Band gap and effective electron mass of crystals that contain silicon

For 14 crystals that contain silicon, the table gives the band gap and effective electron mass as calculated with WC. The calculations were run in SIESTA. The crystal structures were relaxed beforehand with a different method, PBE. The mean atomic mass is given by the formula alone, so it is not a calculated result.

| crystal | structure | mean atomic mass (u) | band gap (eV) | electron mass (mₑ) |
|---|---|---|---|---|
| Cd2SiSnN4 | Pc | 53 | 0.6 | 0.126 |
| Si2GeSn3N8 | C2 | 43 | 0.8 | 0.189 |
| SiGe | R3m | 50 | 0.5 | 0.250 |
| Mg2SiSnN4 | I-4 | 31 | 2.1 | 0.252 |
| Si2GeSnO8 | P2/m | 31 | 1.8 | 0.287 |
| Si2GeSnO8 | Amm2 | 31 | 1.6 | 0.293 |
| Si2SnC3 | Cm | 35 | 0.8 | 0.304 |
| Si3Ge3N8 | R-3m | 30 | 1.4 | 0.318 |
| ZrSi2GeO8 | I-4m2 | 29 | 1.0 | 0.363 |
| Si2PbN4 | Pm | 46 | 0.8 | 0.381 |
| HfSi3O8 | C2 | 33 | 5.6 | 0.707 |
| ZrSiGeO6 | P2 | 32 | 4.4 | 0.992 |
| ZrSi5N8 | I-4 | 25 | 3.2 | 1.006 |
| Zr2HfSiO8 | I-4 | 43 | 4.0 | 2.715 |

Crystals with a larger effective electron mass mostly have a larger band gap as well. This does not hold for Si2PbN4 and Mg2SiSnN4. Although Si2PbN4 has a larger effective electron mass, 0.381 mₑ against 0.252 mₑ, its band gap of 0.8 eV is smaller than the 2.1 eV of Mg2SiSnN4. ZrSi2GeO8 and Si2GeSnO8 (P2/m) go against the tendency as well: ZrSi2GeO8 has the larger effective electron mass (0.363 mₑ against 0.287 mₑ), yet its band gap of 1.0 eV is smaller than the 1.8 eV of Si2GeSnO8 (P2/m). Zr2HfSiO8 has the largest effective electron mass in the table, 2.715 mₑ, and Cd2SiSnN4 the smallest, 0.126 mₑ.

Keep in mind that these calculations say nothing about whether each crystal can actually be made. Some of them are known only on paper.